Calculations with PBEsol in Quantum ESPRESSO were carried out for 7 films with (100) faces. The table gives the resulting work function, density of states near the Fermi level and surface energy.

```
crystal,crystal structure,film,work function (eV),DOS within 0.2 eV of the Fermi level (states/eV per atom),surface energy (J/m²)
Cu2AgAuSn2(100),I4mm,4.1 Å,4.33,0.431,0.93
ScTaAl2(100),Pmn2_1,7.6 Å,3.52,0.843,1.56
CoNi2Si6(100),I4/mmm,7.6 Å,4.97,0.270,1.63
TiNiSi2(100),Pmn2_1,5.7 Å,4.49,0.721,1.68
Mo2AsP(100),Pmn2_1,6.5 Å,4.45,0.777,2.05
Zr4CuAg(100),C2/m,17.1 Å,3.87,1.067,2.33
CuW(100),P4/nmm,4.8 Å,3.99,0.768,2.88
```

A larger work function generally goes together with a lower density of states near the Fermi level in this table. Comparing TiNiSi2(100) with Cu2AgAuSn2(100) gives a counterexample. The work function is larger for TiNiSi2(100) (4.49 eV against 4.33 eV), while the density of states near the Fermi level is higher (0.721 states/eV per atom against 0.431 states/eV per atom). Zr4CuAg(100) shows the highest density of states near the Fermi level, 1.067 states/eV per atom, whereas CoNi2Si6(100) shows the lowest, 0.270 states/eV per atom.